# A table of sheets that contain chlorine with their ionisation energy, minimum direct gap and electron affinity

In this exercise we look at 7 sheets that contain chlorine. For each one, the ionisation energy, minimum direct gap and electron affinity were calculated with LDA, using Quantum ESPRESSO. Before these calculations, the crystal structures had been relaxed with r2SCAN+D3(BJ).

| crystal | form | ionisation energy (eV) | minimum direct gap (eV) | electron affinity (eV) |
|---|---|---|---|---|
| AlCl3 | 2 layers | 8.0 | 5.2 | 2.8 |
| MgCl2 | 3 layers | 7.7 | 4.2 | 3.6 |
| YCl3 | single layer | 8.5 | 4.8 | 3.7 |
| ScCl3 | 2 layers | 8.3 | 3.7 | 4.6 |
| CdCl2 | 2 layers | 8.1 | 3.5 | 4.6 |
| ZrNCl | single layer | 6.9 | 2.1 | 5.0 |
| BiClO | 2 layers | 7.7 | 3.0 | 5.1 |

Of all the crystals listed, AlCl3 has the largest minimum direct gap, 5.2 eV, while ZrNCl has the smallest, 2.1 eV. Comparing the columns, crystals with a larger electron affinity mostly have a smaller minimum direct gap. Compare YCl3 and MgCl2. YCl3 has the larger electron affinity, 3.7 eV against 3.6 eV. But its minimum direct gap, 4.8 eV, is larger than the 4.2 eV of MgCl2.